# Results for point defects in crystals that contain tungsten: outward shift of the neighbours and gap between filled and empty levels

For 13 point defects in crystals that contain tungsten, the outward shift of the neighbours and gap between filled and empty levels were calculated with GFN1-xTB using tblite. The results are tabulated below.

```
crystal  crystal structure                                                     defect  mean outward shift of neighbours (Å)  gap between filled and empty levels (eV)
W4Se7S                P3m1                 Se vacancy (site 3 of 7), cell of 35 atoms                                 −0.14                                     0.440
W4Se3S5               P3m1                 Se vacancy (site 3 of 3), cell of 35 atoms                                 −0.13                                     0.795
WMo3Se8               Pmm2                 Se vacancy (site 4 of 4), cell of 23 atoms                                 −0.12                                     0.290
WSe2                     –                        Se vacancy, sheet, cell of 35 atoms                                 −0.09                                     1.319
WSeS                     –           S vacancy (site 2 of 3), sheet, cell of 26 atoms                                 −0.08                                     1.321
WS2                      –                         S vacancy, sheet, cell of 35 atoms                                 −0.06                                     1.432
WMoSe4               P-6m2                         W-on-Mo antisite, cell of 24 atoms                                 −0.04                                     1.156
W3SeS5                   –  W vacancy (next to 5 S and 1 Se), sheet, cell of 26 atoms                                  0.01                                     0.341
W4SeS7                  Pm           Se-on-S antisite (site 5 of 7), cell of 24 atoms                                  0.01                                     1.682
W3MoS8                Pmm2                  W vacancy (site 3 of 3), cell of 23 atoms                                  0.02                                     0.033
WMo2Se6                  –   Se-on-Mo antisite (site 1 of 2), sheet, cell of 27 atoms                                  0.02                                     0.303
W3MoSe8               Pmm2           Mo-on-W antisite (site 1 of 3), cell of 24 atoms                                  0.03                                     1.207
WMoSe3S               P3m1                         Se-on-W antisite, cell of 24 atoms                                  0.04                                     0.303
```

The largest outward shift of the neighbours in the table belonged to the Se-on-W antisite in WMoSe3S (0.04 Å), the smallest to the Se vacancy in W4Se7S (−0.14 Å). Across the entries, the gap between filled and empty levels and the outward shift of the neighbours varied without a clear pattern between them. Averaged over the 6 crystals that contain molybdenum, the outward shift of the neighbours was −0.01 Å, against −0.07 Å for the rest.